Each row of the table corresponds to one of 17 point defects in crystals that contain platinum and gives its outward shift of the neighbours, defect formation energy and maximum shift of a host atom. The values were calculated with PBE+D3(BJ) using VASP 6.6.1.

```
crystal,crystal structure,defect,mean outward shift of neighbours (Å),defect formation energy (eV),max. shift of a host atom (Å)
Ti2Pt3Se10,P-3m1,"Pt-on-Ti antisite, cell of 45 atoms",-0.022,2.76,0.040
Pt3SeS5,P3m1,"S-on-Se antisite, cell of 36 atoms",-0.033,-0.23,0.081
PtIrO4,P-3m1,"O vacancy (next to 3 Pt), cell of 23 atoms",-0.072,2.26,0.085
Pt3Se5S,P3m1,"Se-on-S antisite, cell of 36 atoms",0.040,0.05,0.091
Pt3TeSe5,P3m1,"Se-on-Te antisite, cell of 36 atoms",-0.037,-0.08,0.099
HfPtSnSe6,P3m1,"Sn-on-Se antisite (site 5 of 6), cell of 36 atoms",0.042,1.02,0.104
Pt2Se3S,Cm,"S vacancy, cell of 35 atoms",0.022,2.18,0.141
PtAs2,P-3m1,"Pt vacancy, cell of 26 atoms",0.136,1.06,0.154
Pt2TeSe3,P-3m1,"Se-on-Pt antisite (site 1 of 3), cell of 36 atoms",0.153,1.47,0.155
Pt3TeSe2S3,Cm,"S-on-Pt antisite (next to 3 S, 1 Se and 2 Te), cell of 27 atoms",0.081,1.72,0.160
PtSnSe2S2,P3m1,"Sn-on-Pt antisite, cell of 24 atoms",0.170,-0.40,0.182
ZrPtTeSe3,P3m1,"Se-on-Pt antisite, cell of 24 atoms",0.134,1.55,0.189
PtTe2,CdI2 type,"Te-on-Pt antisite, cell of 27 atoms",0.231,0.82,0.231
PtSnS4,P2/m,"S-on-Pt antisite, cell of 24 atoms",0.079,2.50,0.271
Pt4Te3Se5,P3m1,"Te-on-Pt antisite (site 1 of 4), cell of 36 atoms",0.238,1.55,0.314
HfPtS4,C2/m,"Pt vacancy, cell of 35 atoms",0.081,3.97,0.350
PtSeS,P2_1/m,"Pt vacancy, cell of 23 atoms",0.053,2.78,0.388
```

The maximum shift of a host atom is largest for the Pt vacancy in PtSeS, with 0.388 Å, and smallest for the Pt-on-Ti antisite in Ti2Pt3Se10, with 0.040 Å. A larger maximum shift of a host atom mostly goes together with a larger outward shift of the neighbours in this set, with some exceptions. One departure from this trend is the Pt vacancy in PtSeS: its maximum shift of a host atom of 0.388 Å is larger than that of the Se-on-Pt antisite in Pt2TeSe3 (0.155 Å), yet its outward shift of the neighbours, 0.053 Å, is smaller than the 0.153 Å of the Se-on-Pt antisite in Pt2TeSe3.

The defects considered here are neutral, with energies given for atoms exchanged with the pure elements.